The table below gives electron affinity, ionisation energy and minimum direct gap for 12 films with (100) faces, calculated with HSE06@PBE using GPAW 26.7.0. All crystal structures were first relaxed with PBEsol, and the calculations were then done on those structures.

| crystal | crystal structure | film | electron affinity (eV) | ionisation energy (eV) | minimum direct gap (eV) |
|---|---|---|---|---|---|
| Ga2InN3(100) | Cmc2_1 | 9.9 Å | 4.52 | 6.85 | 2.347 |
| Ga2O3(100) | – | 12 Å, Ga at the surface | 4.42 | 8.39 | 3.969 |
| Al2BSbAs2(100) | Imm2 | 7.8 Å | 4.22 | 5.60 | 1.379 |
| GaInS2(100) | Pmn2_1 | 3.8 Å | 4.20 | 6.12 | 1.988 |
| AlGaInN3(100) | P2_1 | 4.9 Å | 4.00 | 5.94 | 1.935 |
| HfGeO4(100) | I-4m2 | 7.7 Å | 3.49 | 7.95 | 4.801 |
| ZnCl2(100) | Pna2_1 | 12.8 Å | 3.46 | 8.19 | 4.729 |
| Al2GaP3(100) | Imm2 | 3.9 Å | 3.40 | 6.39 | 3.093 |
| CaLi2GeO4(100) | I-42m | 10.3 Å | 3.03 | 8.37 | 5.343 |
| ZrGeO4(100) | C2/m | 16.9 Å | 2.81 | 8.07 | 5.463 |
| Na2MgCl4(100) | Pbam | 10.3 Å | 2.63 | 7.80 | 5.168 |
| BaHCl(100) | – | 9 Å, Ba at the surface | 0.95 | 5.57 | 4.703 |

As a rule, the electron affinity is smaller where the minimum direct gap is larger. This is a tendency, not a strict law. Ga2O3(100) and AlGaInN3(100) go against this tendency. Ga2O3(100) has the larger minimum direct gap of the two (3.969 eV against 1.935 eV), yet its electron affinity (4.42 eV) is larger than that of AlGaInN3(100) (4.00 eV). The 3 crystals that contain indium have a mean minimum direct gap of 2.090 eV. The others have a mean of 4.294 eV.